Calculated mean nearest-neighbour distance and density of crystals that contain oxygen

We ran BKS calculations in LAMMPS for 16 crystals that contain oxygen and report their mean nearest-neighbour distance and density in the following table.

```
crystal,mean nearest-neighbour distance (Å),density (g/cm³)
SiO2 (I-4m2),1.6050,1.538
SiO2 (C2),1.5977,1.885
SiO2 (P1),1.5977,1.885
SiO2 (I4/mmm),1.6030,1.895
SiO2 (Cmce),1.6030,1.898
SiO2 (P6_3/mmc),1.6036,1.964
SiO2 (Fd-3m),1.6035,1.965
SiO2 (P6_322),1.6037,1.968
SiO2 (C222_1),1.5991,2.246
SiO2 (P6_422),1.5999,2.408
SiO2 (Fddd),1.5987,2.418
SiO2 (Pccn),1.5973,2.438
SiO2 (P3_121),1.5961,2.614
SiO2 (rutile),1.7543,4.361
SiO2 (P4_2/mnm),1.7543,4.362
SiO2 (Pa-3),1.7988,4.666
```

The highest density belongs to SiO2 (Pa-3), at 4.666 g/cm³. The lowest belongs to SiO2 (I-4m2), at 1.538 g/cm³. Sorting by the mean nearest-neighbour distance does not put the density in any recognisable order here.